## Crystals of space group C2/m: calculated maximum zone-centre phonon frequency without LO shift, density, Debye temperature and bulk modulus

This table gathers calculated values of the maximum zone-centre phonon frequency without LO shift, density, Debye temperature and bulk modulus for 10 crystals of space group C2/m. All of them come from SevenNet-l3i5 calculations run in SevenNet.

| crystal | max. phonon at Γ, no LO shift (cm⁻¹) | density (g/cm³) | elastic Debye temperature (K) | bulk modulus (GPa) |
|---|---|---|---|---|
| Co5Rh | 288.6 | 9.63 | 433.26 | 207.39 |
| Hf2SiGeO8 | 778.5 | 7.53 | 594.53 | 222.43 |
| Al4GeO8 | 858.6 | 3.86 | 751.19 | 168.59 |
| Li2Al3AgO6 | 679.1 | 4.35 | 447.13 | 133.93 |
| Hf2In2O7 | 876.0 | 6.76 | 277.14 | 106.65 |
| Ba2Bi2Se3O2 | 513.8 | 6.45 | 171.80 | 28.61 |
| K8NbGaO8 | 709.8 | 2.71 | 219.95 | 22.94 |
| NiCuAg2Sn4 | 183.8 | 7.92 | 172.96 | 62.72 |
| Rb8NbGaO8 | 720.9 | 3.85 | 153.62 | 16.99 |
| Na8NbGaO8 | 722.3 | 2.81 | 296.92 | 41.39 |

Of the crystals in the table, Al4GeO8 has the highest Debye temperature, at 751.19 K, and Rb8NbGaO8 the lowest Debye temperature, at 153.62 K. Across the table, crystals with a higher Debye temperature mostly have a higher bulk modulus as well, although the link is not strict. The comparison between Al4GeO8 and Co5Rh departs from this pattern, since Al4GeO8 has the higher Debye temperature, 751.19 K against 433.26 K, while its bulk modulus is lower, 168.59 GPa against 207.39 GPa. The series Na8NbGaO8 296.92 K, K8NbGaO8 219.95 K, Rb8NbGaO8 153.62 K differs in a single element that descends one group, and along it the Debye temperature goes down each time.